Crystals that contain silicon: elastic constant C33 and band gap

For 9 crystals that contain silicon we have calculated the elastic constant C33 and band gap with r2SCAN, using VASP, and the results are collected in the following table.

\begin{tabular}{lrrr}
\hline
crystal & structure & C33 (GPa) & band gap (eV) \\
\hline
SiSn & P-6m2 & 149.0 & 0.4 \\
Co3IrSi4 & R3 & 433.4 & 0.0 \\
NbSi2 & I4/mmm & 414.5 & 0.0 \\
Si2Pb & P3m1 & 126.2 & 0.0 \\
SiSe2 & I-42d & 43.2 & 2.9 \\
SiO2 & P4\_12\_12 & 45.7 & 6.3 \\
SiTe2 & I-42d & 27.9 & 1.4 \\
MgSiP2 & I-42d & 90.0 & 1.6 \\
SiS2 & I-42d & 55.9 & 3.5 \\
\hline
\end{tabular}

The highest elastic constant C33 in the table belongs to Co3IrSi4 (433.4 GPa), the lowest to SiTe2 (27.9 GPa). On the whole, the elastic constant C33 is lower where the band gap is larger. This is a tendency, not a strict law. The tendency does not hold for SiS2 and SiTe2. Here the crystal with the larger band gap, SiS2 (3.5 eV against 1.4 eV), has the higher elastic constant C33: 55.9 GPa against 27.9 GPa. Along the series SiS2 55.9 GPa, SiSe2 43.2 GPa, SiTe2 27.9 GPa, in which a single element moves down its group, the elastic constant C33 goes down with every step.